Ionisation energy, band gap and electron affinity of films that contain zinc

The table below lists the ionisation energy, band gap and electron affinity of 9 films that contain zinc, calculated with revPBE in GPAW. Prior to these calculations, the structures had been relaxed with PBE.

| crystal | crystal structure | film | ionisation energy (eV) | band gap (eV) | electron affinity (eV) |
|---|---|---|---|---|---|
| CaZn2As2(10-11) | P-3m1 | 12.9 Å | 4.54 | 0.84 | 3.71 |
| ZnGeN2(100) | Pna2_1 | 8.3 Å | 5.43 | 1.12 | 4.31 |
| ZnCdTe2(11-20) | R3m | 9.0 Å | 5.21 | 1.65 | 3.55 |
| Zn3CdSe2S2(11-20) | P3m1 | 8.0 Å | 5.82 | 2.03 | 3.79 |
| MgZnO2(11-20) | P3m1 | 9.9 Å | 5.59 | 2.13 | 3.46 |
| Zn3CdS4(11-20) | – | 8 Å, S at the surface | 6.10 | 2.36 | 3.74 |
| Mg2Zn8Te5S5(11-20) | – | 8 Å, Te at the surface | 5.52 | 2.40 | 3.13 |
| ZnS(11-20) | wurtzite | 7.7 Å | 6.15 | 2.74 | 3.41 |
| MgZn4S5(11-20) | – | 8 Å, S at the surface | 6.15 | 2.75 | 3.40 |

Crystals with a larger band gap tend to have a higher ionisation energy as well, although the relation is not strict. A counterexample is provided by Mg2Zn8Te5S5(11-20) and Zn3CdSe2S2(11-20). The former has the larger band gap, 2.40 eV as opposed to 2.03 eV, but the lower ionisation energy, 5.52 eV as opposed to 5.82 eV.

The band gap ranges from 0.84 eV for CaZn2As2(10-11) to 2.75 eV for MgZn4S5(11-20). The 5 crystals that contain sulfur have a mean band gap of 2.46 eV, compared with 1.44 eV for the remaining ones.